The table lists 10 crystals of space group I-4 with their minimum direct gap and density. We calculated these values with PBEsol, using VASP.

```
crystal,minimum direct gap (eV),density (g/cm³)
AlHgBiTe4,0.95,6.56
Cr2AgBiO8,1.32,6.21
YNbSi2O8,2.79,5.12
YScGa2N4,2.69,5.06
Zr2HfSnS8,1.07,5.02
MgAg2SnS4,0.69,4.36
VAlSe4,0.75,4.33
AlCu2BS4,1.82,3.84
MgCdSi2P4,1.33,3.16
Li3TlH8N4,1.68,2.91
```

The density spans from 2.91 g/cm³ for Li3TlH8N4 to 6.56 g/cm³ for AlHgBiTe4. Knowing the minimum direct gap of a crystal here does not indicate its density in any clear way. Consider Cr2AgBiO8 and MgCdSi2P4. Their minimum direct gaps are close (1.32 eV and 1.33 eV). Their densities are clearly different (6.21 g/cm³ and 3.16 g/cm³).

Some of these crystals exist only on paper. The calculations do not show which of them can be made.